## A look at electron affinity, band gap and ionisation energy in films with (001) faces

Here 19 films with (001) faces are set side by side by their electron affinity, band gap and ionisation energy. Every value was computed with HSE06 using VASP. The structures themselves were not optimized in this step but had already been relaxed with r2SCAN.

\begin{tabular}{lrrrrr}
\hline
crystal & crystal structure & film & electron affinity (eV) & band gap (eV) & ionisation energy (eV) \\
\hline
YWN3(001) & C2/c & 11.6 Å & 3.6 & 2.63 & 6.23 \\
GeSn(001) & Pmma & 12.3 Å, H-capped & 4.3 & 0.57 & 4.90 \\
CdSb(001) & Pbca & 8.5 Å & 3.6 & 1.35 & 4.94 \\
CdO(001) & rock salt & 9.4 Å & 4.7 & 1.03 & 5.71 \\
PbO2(001) & rutile & 6.8 Å & 6.7 & 1.27 & 8.02 \\
NaIO4(001) & I4\_1/a & 5.9 Å & 5.2 & 4.36 & 9.57 \\
In2AsP(001) & P2\_13 & 11.1 Å & 4.2 & 1.09 & 5.27 \\
ZrTiO4(001) & C2/m & 7.2 Å & 2.7 & 4.48 & 7.20 \\
Cu2S(001) & P4\_32\_12 & 13.0 Å & 3.2 & 2.08 & 5.26 \\
ThGeO4(001) & I4\_1/a & 5.7 Å & 2.3 & 5.37 & 7.70 \\
SnSe(001) & rock salt & 12.0 Å & 3.4 & 1.08 & 4.47 \\
RuS2(001) & Pa-3 & 5.6 Å & 3.7 & 2.03 & 5.69 \\
Pb3Se2S(001) & Immm & 19.2 Å & 4.0 & 0.78 & 4.83 \\
Rb2CuBr2Cl2(001) & Cmce & 3.6 Å & 4.1 & 2.69 & 6.84 \\
ScNbO4(001) & P2/c & 10.1 Å & 3.2 & 4.58 & 7.74 \\
GeO2(001) & P4\_12\_12 & 9.0 Å & 5.2 & 3.95 & 9.18 \\
GaAs(001) & Pa-3 & 3.5 Å & 3.5 & 2.38 & 5.91 \\
Y2HfO5(001) & Cmcm & 16.1 Å & 1.2 & 4.21 & 5.39 \\
SiSn(001) & Pmma & 12.2 Å, H-capped & 3.8 & 0.99 & 4.75 \\
\hline
\end{tabular}

GeSn(001) has the smallest band gap in the table (0.57 eV), and ThGeO4(001) the largest (5.37 eV). Broadly speaking, a larger band gap goes hand in hand with a higher ionisation energy in this table. Not every crystal follows suit. Although Y2HfO5(001) exceeds PbO2(001) in band gap, with 4.21 eV against 1.27 eV, its ionisation energy of 5.39 eV is lower than that of PbO2(001), which is 8.02 eV.